## Table: elastic constant C12, lattice parameter a and density for crystals with the antifluorite structure

Below are the elastic constant C12, lattice parameter a and density of 12 crystals with the antifluorite structure. None of these numbers comes from experiment. They were all calculated in UPET 0.3.1 at the PET-OMat-S level.

```json
[
  {"crystal": "Cu2C", "C12 (GPa)": 99.3, "a (Å)": 4.97, "density (g/cm³)": 7.513},
  {"crystal": "V2Ni", "C12 (GPa)": 135.6, "a (Å)": 5.58, "density (g/cm³)": 6.124},
  {"crystal": "Ir2P", "C12 (GPa)": 131.8, "a (Å)": 5.59, "density (g/cm³)": 15.793},
  {"crystal": "Al2Co", "C12 (GPa)": 88.2, "a (Å)": 5.66, "density (g/cm³)": 4.138},
  {"crystal": "Ti2Ni", "C12 (GPa)": 96.9, "a (Å)": 5.84, "density (g/cm³)": 5.137},
  {"crystal": "Zn2Pt", "C12 (GPa)": 86.8, "a (Å)": 5.98, "density (g/cm³)": 10.121},
  {"crystal": "Ga2Au", "C12 (GPa)": 75.1, "a (Å)": 6.20, "density (g/cm³)": 9.390},
  {"crystal": "In2Cu", "C12 (GPa)": 40.8, "a (Å)": 6.37, "density (g/cm³)": 7.534},
  {"crystal": "Na2S", "C12 (GPa)": 19.6, "a (Å)": 6.57, "density (g/cm³)": 1.829},
  {"crystal": "In2Au", "C12 (GPa)": 36.3, "a (Å)": 6.65, "density (g/cm³)": 9.649},
  {"crystal": "Ca2Sn", "C12 (GPa)": 14.1, "a (Å)": 7.57, "density (g/cm³)": 3.046},
  {"crystal": "Cs2S", "C12 (GPa)": 6.9, "a (Å)": 8.23, "density (g/cm³)": 3.548}
]
```

Now compare elastic constant C12 and lattice parameter a. Crystals with a higher elastic constant C12 mostly have a smaller lattice parameter a. This is a tendency, not a strict rule. Not every pair follows the trend. For V2Ni the elastic constant C12 is 135.6 GPa and the lattice parameter a is 5.58 Å. For Cu2C they are 99.3 GPa and 4.97 Å. So V2Ni has the higher elastic constant C12, but its lattice parameter a is larger. For V2Ni the elastic constant C12 is 135.6 GPa. No crystal in the table goes above that. For Cs2S it is 6.9 GPa, and none goes below.